### Computed band gap and maximum atomic spin moment for a set of crystals of space group R-3m that contain oxygen

Calculated values of band gap and maximum atomic spin moment are given for 8 crystals of space group R-3m that contain oxygen. All calculations were carried out in VASP at the LAK level. Prior to these calculations, all structures were relaxed with PBE.

| crystal | band gap (eV) | max. spin moment of an atom (μB) |
|---|---|---|
| NiO | 2.70 | 1.60 |
| Li2MgMn3O8 | 2.02 | 2.98 |
| MnO | 1.97 | 4.47 |
| Zn2Ni3O5 | 1.59 | 1.71 |
| Co2Ni3O5 | 0.68 | 2.72 |
| MnCoO2 | 0.00 | 4.42 |
| MnCdO2 | 0.00 | 4.51 |
| NiAg2O2 | 0.00 | 0.97 |

No clear relation between the band gap and the maximum atomic spin moment is seen in this table.